### Data on films that contain gallium: ionisation energy and minimum direct gap

This table collects calculated ionisation energy and minimum direct gap for 13 films that contain gallium, obtained with PBE as implemented in Quantum ESPRESSO.

| crystal | crystal structure | film | ionisation energy (eV) | minimum direct gap (eV) |
|---|---|---|---|---|
| Al2Ga2PN3(11-20) | P3m1 | 6.6 Å | 5.035 | 1.3 |
| Al2GaP3(100) | I-4m2 | 3.9 Å | 5.887 | 2.2 |
| AlGa2As3(010) | Imm2 | 18.3 Å | 5.053 | 1.0 |
| ScGaO3(11-20) | R3c | 7.8 Å | 6.785 | 2.7 |
| Al2Ga3Sb3As2(11-20) | R3m | 8.5 Å | 4.802 | 1.2 |
| AlGa2P3(11-20) | P3m1 | 3.9 Å | 5.752 | 2.1 |
| Al2GaAs2N(100) | Imm2 | 7.6 Å | 5.208 | 1.3 |
| Ga2In3As5(010) | Cm | 6.4 Å | 4.934 | 0.8 |
| GaBSb2(11-20) | R3m | 4.1 Å | 5.012 | 1.1 |
| GaAlN2(11-20) | – | 8 Å, Ga at the surface | 5.685 | 2.1 |
| Ga2In2AsP3(11-20) | R3m | 10.2 Å | 5.103 | 1.1 |
| AlGaWO6(100) | P-42_1m | 4.6 Å | 7.663 | 2.5 |
| Ga5Sb2As3(110) | – | 10 Å, Sb at the surface | 4.451 | 0.6 |

Crystals with a larger minimum direct gap mostly have a higher ionisation energy as well. One case against the tendency: Al2Ga3Sb3As2(11-20), with a larger minimum direct gap than AlGa2As3(010) (1.2 eV against 1.0 eV), has an ionisation energy of 4.802 eV, which is lower than the 5.053 eV of AlGa2As3(010).

Likewise, the pair of Al2Ga2PN3(11-20) and Ga2In2AsP3(11-20) does not follow the pattern, since Al2Ga2PN3(11-20) has the larger minimum direct gap (1.3 eV against 1.1 eV) while its ionisation energy (5.035 eV) is lower than that of Ga2In2AsP3(11-20) (5.103 eV). Among these crystals, the largest minimum direct gap belongs to ScGaO3(11-20), at 2.7 eV, and the smallest to Ga5Sb2As3(110), at 0.6 eV.